Calculated densities of states near the Fermi level for crystals that contain tellurium

For 9 crystals that contain tellurium, we compute the densities of states near the Fermi level with MS2, using GPAW 26.7.0, and collect the results in the table below. We first relax all structures with PBE and then carry out the calculations on them. We obtain the mean atomic mass from the formula, not from the calculations.

```
crystal	structure	DOS within 0.2 eV of the Fermi level (states/eV per atom)	mean atomic mass (u)
Cd2Sn2TeS3	Pmmm	0.19	86
LaTe	rock salt	0.67	133
FeTe	NiAs type	0.88	92
Ba2CuTe3	P-6	0.96	120
GaAuTeS	R3m	0.11	107
CdTe	NiAs type	0.19	120
Co2TeC	Pmn2_1	0.65	64
Cd2TeO	P3m1	0.25	92
ZnTe	NiAs type	0.28	96
```

The density of states near the Fermi level ranges from 0.11 states/eV per atom for GaAuTeS up to 0.96 states/eV per atom for Ba2CuTe3. The density of states near the Fermi level does not follow the mean atomic mass in any clear way here. If we split the table, the 3 crystals that contain cadmium reach a mean density of states near the Fermi level of 0.21 states/eV per atom, and the rest reach 0.59 states/eV per atom.